## Calculated density, volume per atom, bulk modulus and formation energy of crystals that contain arsenic

Calculated values of density, volume per atom, bulk modulus and formation energy are given below for 8 crystals that contain arsenic. All calculations used PBE and were run in the unnamed plane-wave code.

| crystal | density (g/cm³) | volume per atom (Å³) | bulk modulus (GPa) | formation energy (eV/atom) |
|---|---|---|---|---|
| GaIn5As3P3 (P31m) | 4.94 | 27.0 | 55.0 | −0.2388 |
| AlGaSbAs (P3m1) | 4.55 | 26.7 | 53.8 | −0.2651 |
| Ga4SbAsP2 (Amm2) | 4.70 | 23.7 | 61.6 | −0.2893 |
| Al3In3SbAs2P3 (Pm) | 4.25 | 25.7 | 58.5 | −0.3291 |
| NaSc3HgSb2As2 (Cmm2) | 4.55 | 30.5 | 40.7 | −0.4135 |
| Al2Ga2AsN3 (R3m) | 4.77 | 13.5 | 125.4 | −0.5197 |
| Rb5Ca2As3 (I4/mmm) | 3.25 | 37.4 | 17.7 | −0.5469 |
| KNaTaAsO6 (F-43m) | 6.00 | 11.5 | 180.2 | −1.9433 |

The highest density belongs to KNaTaAsO6 (6.00 g/cm³) and the lowest to Rb5Ca2As3 (3.25 g/cm³). Crystals whose density is higher mostly show a higher bulk modulus as well. This does not hold for every pair. GaIn5As3P3 has the higher density (4.94 g/cm³ against 4.70 g/cm³ for Ga4SbAsP2), yet its bulk modulus is lower: 55.0 GPa against 61.6 GPa.